**A table of outward shift of the neighbours, density of states near the Fermi level and maximum shift of a host atom for point defects in crystals that contain iridium**

The table below lists the outward shift of the neighbours, density of states near the Fermi level and maximum shift of a host atom of 9 point defects in crystals that contain iridium. All values were calculated with r2SCAN in VASP.

| crystal | crystal structure | defect | mean outward shift of neighbours (Å) | DOS within 0.4 eV of the Fermi level (states/eV per atom) | max. shift of a host atom (Å) |
|---|---|---|---|---|---|
| MgIr2Si | Heusler | Si-on-Ir antisite, cell of 32 atoms | 0.014 | 0.25 | 0.04 |
| Al3CoCuIr | P4mm | Co-on-Al antisite (next to 6 Al, 4 Co and 4 Ir), cell of 24 atoms | -0.005 | 0.28 | 0.04 |
| IrWO6 | P4/mmm | W-on-Ir antisite, cell of 32 atoms | 0.002 | 0.37 | 0.03 |
| Be2AlGaIr4 | R-3m | Be vacancy, cell of 31 atoms | -0.001 | 0.40 | 0.05 |
| TiIrSi2 | Pmc2_1 | Ti vacancy, cell of 31 atoms | -0.106 | 0.50 | 0.19 |
| Nb3Ir | Pm-3n | Ir-on-Nb antisite, cell of 32 atoms | -0.012 | 0.71 | 0.05 |
| HfIr3 | Cu3Au type | Hf vacancy, cell of 31 atoms | -0.079 | 0.83 | 0.08 |
| PtIrMo6 | Pm-3 | Mo vacancy, cell of 31 atoms | -0.062 | 0.98 | 0.15 |
| PtIr | R-3m | Pt-on-Ir antisite, cell of 32 atoms | 0.022 | 1.26 | 0.03 |

Comparing any two crystals in the table, the one with the larger outward shift of the neighbours will usually have the smaller maximum shift of a host atom. This is a general pattern rather than a rule without exceptions. The Si-on-Ir antisite in MgIr2Si does not follow this pattern. Its outward shift of the neighbours of 0.014 Å is larger than the 0.002 Å of the W-on-Ir antisite in IrWO6, yet its maximum shift of a host atom, 0.04 Å, is larger than that of the W-on-Ir antisite in IrWO6 (0.03 Å).